Calculations with PBEsol in the unnamed code provide the change in volume per atom, distance to the site's neighbours and density of states near the Fermi level of 9 oxygen-doped crystals, which are set out in the table below.

| crystal | crystal structure | defect | change in volume (%) | mean distance to neighbours (Å) | DOS within 0.4 eV of the Fermi level (states/eV per atom) |
|---|---|---|---|---|---|
| Cr2N | P-31m | O-doped, cell of 27 atoms | 0.13 | 1.92 | 1.060 |
| Zr2CN | R-3m | O-doped, cell of 28 atoms | 0.03 | 2.36 | 0.254 |
| Y4TaN5 | I4 | O-doped, cell of 40 atoms | −0.43 | 2.41 | 0.231 |
| Hf5C2N3 | R-3m | O-doped, cell of 30 atoms | −0.37 | 2.35 | 0.245 |
| Ti6CN5 | C2/m | O-doped, cell of 24 atoms | 0.27 | 2.18 | 0.392 |
| Zr3C2N | P-31m | O-doped, cell of 36 atoms | −0.31 | 2.36 | 0.325 |
| ThB2C | R-3m | O-doped, cell of 24 atoms | 1.57 | 1.44 | 0.283 |
| Ti2AlC | P6_3/mmc | O-doped, cell of 32 atoms | −0.94 | 2.09 | 0.407 |
| ZrTi4N5 | R-3m | O-doped, cell of 40 atoms | 0.21 | 2.20 | 0.387 |

Of all the crystals listed, O-doped Cr2N shows the highest density of states near the Fermi level (1.060 states/eV per atom), while the lowest density of states near the Fermi level belongs to O-doped Y4TaN5 (0.231 states/eV per atom). In most cases, a crystal whose density of states near the Fermi level is higher than that of another has the smaller distance to the site's neighbours of the two, though some pairs depart from this pattern. The comparison between O-doped Ti6CN5 and O-doped ThB2C does not fit this picture. The density of states near the Fermi level of O-doped Ti6CN5 is 0.392 states/eV per atom, higher than the 0.283 states/eV per atom of O-doped ThB2C, but the distance to the site's neighbours of O-doped Ti6CN5 is larger, at 2.18 Å compared with 1.44 Å. The mean density of states near the Fermi level is 0.318 states/eV per atom among the 6 crystals that contain carbon and 0.559 states/eV per atom among those that do not.